A table of minimum direct gaps for crystals that contain magnesium

The following table gives calculated values for the minimum direct gaps of 12 crystals that contain magnesium. The calculations were carried out in SIESTA with PBEsol. These calculations start from crystal structures that had been relaxed with r2SCAN. The mean atomic mass given in the table is not a result of the calculations. It follows directly from the chemical formula.

| crystal | structure | mean atomic mass (u) | minimum direct gap (eV) |
|---|---|---|---|
| MgH2 | rutile | 9 | 4.40 |
| Mg5ZnO6 | C2/m | 24 | 3.93 |
| Mg4ZnO5 | C2/m | 24 | 3.96 |
| Mg4ZnO5 | I4/mmm | 24 | 3.69 |
| MgSc2O4 | I4/mmm | 25 | 3.05 |
| BaMgC2O6 | R-3m | 28 | 4.13 |
| MgZnO2 | R3m | 30 | 1.78 |
| Mg2Zn3O5 | Imm2 | 32 | 1.51 |
| Y2MgO4 | I4/mmm | 38 | 3.08 |
| Mg2SeS | P3m1 | 40 | 2.89 |
| Mg2GeSnP4 | I-4 | 45 | 1.54 |
| Mg2Cd3Te5 | R3m | 102 | 1.16 |

When we compare minimum direct gap and mean atomic mass, we find that they tend to move in opposite directions: a larger minimum direct gap mostly goes with a lower mean atomic mass. Not every crystal fits this picture. For BaMgC2O6 the minimum direct gap is 4.13 eV, which is larger than the 3.69 eV of Mg4ZnO5 (I4/mmm), but for Mg4ZnO5 (I4/mmm) the mean atomic mass is 24 u, and that of BaMgC2O6, 28 u, is higher. A further exception concerns Y2MgO4 and MgZnO2: Y2MgO4 has the larger minimum direct gap (3.08 eV against 1.78 eV), yet its mean atomic mass is higher than that of MgZnO2 (38 u against 30 u). The minimum direct gap ranges from 1.16 eV for Mg2Cd3Te5 to 4.40 eV for MgH2.